Calculated outward shift of the neighbours, maximum gap near the Fermi level and maximum shift of a host atom of indium vacancies in crystals that contain arsenic

Listed below are the outward shift of the neighbours, maximum gap near the Fermi level and maximum shift of a host atom of 10 indium vacancies in crystals that contain arsenic. None of the values is taken from experiment: each was calculated with r2SCAN, with VASP used for the runs.

```
crystal,crystal structure,defect,mean outward shift of neighbours (Å),max. gap near the Fermi level (eV),max. shift of a host atom (Å)
Ga3In2As5,Imm2,"In vacancy, cell of 29 atoms",-0.32,0.318,0.40
GaIn2AsP2,P3m1,"In vacancy (next to 3 As and 1 P), cell of 23 atoms",-0.29,0.353,0.35
AlIn2As3,I-4m2,"In vacancy, cell of 29 atoms",-0.28,0.802,0.39
Al2In3As2P3,Cm,"In vacancy (site 1 of 3), cell of 29 atoms",-0.27,1.277,0.39
AlIn6As6P,Cm,"In vacancy (site 5 of 6), cell of 27 atoms",-0.26,0.544,0.37
In3AsP2,P3m1,"In vacancy (next to 3 As and 1 P), cell of 23 atoms",-0.24,0.624,0.26
AlGaIn2As4,R3m,"In vacancy (site 1 of 2), cell of 31 atoms",-0.24,0.361,0.30
Ga2InAsP2,Cm,"In vacancy, cell of 35 atoms",-0.17,1.260,0.23
In6As5P,Cm,"In vacancy (site 6 of 6), cell of 23 atoms",-0.17,0.349,0.22
In4As3P,R3m,"In vacancy (site 3 of 4), cell of 31 atoms",-0.13,0.349,0.37
```

The maximum shift of a host atom ranges from 0.22 Å for the In vacancy in In6As5P to 0.40 Å for the In vacancy in Ga3In2As5. A tendency can be seen in the table: where the outward shift of the neighbours is larger, the maximum shift of a host atom is usually smaller. An exception to this is found in the In vacancy in In4As3P and the In vacancy in In3AsP2. The outward shift of the neighbours of the In vacancy in In4As3P is larger (−0.13 Å against −0.24 Å), yet its maximum shift of a host atom is larger, at 0.37 Å compared with 0.26 Å.